Calculated lattice parameter a and Young's modulus of crystals of space group Fm-3m that contain oxygen

The following values of lattice parameter a and Young's modulus were calculated for 12 crystals of space group Fm-3m that contain oxygen with PBE, using GPAW.

```
crystal    a (Å)  Young's modulus (GPa)
Ca6SiCO2    9.28                 119.33
Ba2YNbO6    8.50                 197.39
Ba2TiPbO6   8.35                 199.03
K2NbBiO6    8.23                 227.01
Sr2ZrTiO6   8.10                 239.18
Ba2ZrTiO6   8.25                 244.29
Sr2HfTiO6   8.09                 246.79
Ba2TiTaO6   8.17                 247.32
CaSb2O6     7.85                 256.07
CaV2O6      7.49                 266.59
CaTa2O6     7.93                 275.10
K2NbSbO6    8.02                 276.54
```

The highest Young's modulus in the table belongs to K2NbSbO6, at 276.54 GPa. The lowest Young's modulus belongs to Ca6SiCO2, at 119.33 GPa. Crystals with a larger lattice parameter a tend to have a lower Young's modulus. The tendency does not hold for K2NbSbO6 and CaSb2O6. Although K2NbSbO6 has the larger lattice parameter a, 8.02 Å compared with 7.85 Å, its Young's modulus of 276.54 GPa is higher than the 256.07 GPa of CaSb2O6.